Here are 9 crystals of space group P6_3/mmc with their mean nearest-neighbour distance, density and density of states near the Fermi level. The values come from PBE calculations run in SIESTA. Mean atomic mass is just worked out from the formula, so it isn't a computed result like the other columns.

| crystal | mean nearest-neighbour distance (Å) | mean atomic mass (u) | density (g/cm³) | DOS within 0.2 eV of the Fermi level (states/eV per atom) |
|---|---|---|---|---|
| Cd | 3.08 | 112.4 | 8.44 | 0.320 |
| La2Al2I | 3.01 | 91.7 | 5.07 | 0.425 |
| LiCuPb | 2.81 | 92.6 | 8.04 | 0.282 |
| CaGa2 | 2.80 | 59.8 | 4.59 | 0.134 |
| Re | 2.76 | 186.2 | 20.63 | 0.733 |
| TaRu3 | 2.73 | 121.0 | 13.50 | 1.289 |
| Mn3Ir | 2.46 | 89.3 | 12.71 | 1.099 |
| Nb2CS | 2.32 | 57.5 | 6.87 | 0.428 |
| NiAgO2 | 2.00 | 49.6 | 7.05 | 0.534 |

There is a general tendency for the density of states near the Fermi level to be higher where the density is higher, with some exceptions. Cd doesn't fit that tendency. Its density is higher than that of Nb2CS (8.44 g/cm³ against 6.87 g/cm³), yet its density of states near the Fermi level is lower (0.320 states/eV per atom against 0.428 states/eV per atom). LiCuPb also goes against the trend when compared with La2Al2I. Its density is higher at 8.04 g/cm³ against 5.07 g/cm³, while its density of states near the Fermi level is lower at 0.282 states/eV per atom against 0.425 states/eV per atom. TaRu3 has the highest density of states near the Fermi level in the table (1.289 states/eV per atom), and CaGa2 has the lowest density of states near the Fermi level (0.134 states/eV per atom).